Using UPET 0.3.1 with PET-OMAD-S, the density, maximum zone-centre phonon frequency without LO shift and minimum optical phonon frequency were calculated for 17 crystals that contain fluorine. The table below shows what came out. The mean atomic mass is given for reference. It follows from the formula and is not something the calculations produce.

```
crystal	structure	density (g/cm³)	max. phonon at Γ, no LO shift (cm⁻¹)	min. optical phonon at Γ (cm⁻¹)	mean atomic mass (u)
BeF2	P3_121	2.29	858.3	86.6	16
CdF2	fluorite	6.38	301.0	217.8	50
ZrWO4F2	Pmmm	4.96	943.3	-208.6	47
CdSnF6	R-3	4.59	584.9	93.2	43
ZrTeO4F2	Pmmm	3.99	707.9	-134.6	40
BaF2	fluorite	4.99	236.0	174.5	58
PbF2	fluorite	7.93	238.5	104.9	82
InF3	R-3c	4.66	585.4	102.9	43
Cs2PdF6	Fm-3m	4.46	577.7	59.7	54
Ni2NF	P-4m2	6.27	828.2	164.4	38
LiHF2	R-3m	2.25	1799.1	159.5	11
KNaZn2F6	Fm-3m	3.91	536.6	-101.5	31
CaZnSbF	P4/nmm	5.27	268.3	66.1	62
CdPtF6	R-3	6.26	593.7	110.1	53
SrCuSeF	P4/nmm	5.89	296.0	52.3	62
ZrMoO4F2	Pmmm	3.82	897.4	-302.5	36
SrCaF4	R-3m	3.87	320.6	117.1	34
```

Of all the crystals in the table, LiHF2 has the highest maximum zone-centre phonon frequency without LO shift, at 1799.1 cm⁻¹, and BaF2 has the lowest maximum zone-centre phonon frequency without LO shift, at 236.0 cm⁻¹. Comparing any two crystals in the table, the one with the higher mean atomic mass will usually have the lower maximum zone-centre phonon frequency without LO shift. This is a general pattern rather than a rule without exceptions.

We can see an exception when we compare ZrWO4F2 with KNaZn2F6. ZrWO4F2 has the higher mean atomic mass (47 u against 31 u), and yet its maximum zone-centre phonon frequency without LO shift of 943.3 cm⁻¹ is higher than the 536.6 cm⁻¹ of KNaZn2F6. A second exception appears when we compare CdPtF6 with SrCaF4. The mean atomic mass of CdPtF6 is 53 u, against 34 u for SrCaF4, yet its maximum zone-centre phonon frequency without LO shift of 593.7 cm⁻¹ is higher than the 320.6 cm⁻¹ of SrCaF4.

Imaginary phonon frequencies are shown in the table as negative numbers. If one appears, we can conclude that the structure is not stable in the form given here.